The table summarizes HSE06 results from VASP for the minimum direct gaps of 13 crystals of three elements. We used crystal structures relaxed earlier with r2SCAN. Only the mean atomic mass is not computed here. It is fixed by the formula of each crystal.

| crystal | minimum direct gap (eV) | mean atomic mass (u) |
|---|---|---|
| Al3P2N (P3m1) | 0.9 | 26.15 |
| CuBO2 (P2_1/c) | 3.2 | 26.59 |
| Ca2ZnO3 (P-3m1) | 4.9 | 32.26 |
| Al3InP4 (P-4m2) | 2.3 | 39.96 |
| LiInC (half-Heusler) | 0.8 | 44.59 |
| LiInS2 (I-42d) | 3.3 | 46.47 |
| SrSnO3 (I4/mcm) | 3.4 | 50.87 |
| Ag3AsS4 (I-42m) | 1.6 | 65.85 |
| HfSnO3 (R3m) | 3.7 | 69.04 |
| PtSnS4 (P-4m2) | 2.5 | 73.67 |
| Cd3SeS2 (P3m1) | 1.7 | 80.05 |
| HfPbO3 (cubic perovskite) | 3.5 | 86.74 |
| Ba2AuSb (Heusler) | 1.4 | 148.35 |

The minimum direct gap does not follow the mean atomic mass in any clear way across this set. Compare Al3P2N (mean atomic mass 26.15 u, minimum direct gap 0.9 eV) with CuBO2 (mean atomic mass 26.59 u, minimum direct gap 3.2 eV): nearly equal in mean atomic mass, yet clearly apart in minimum direct gap. Of all entries, Ca2ZnO3 shows the largest minimum direct gap, 4.9 eV, and LiInC the smallest, 0.8 eV.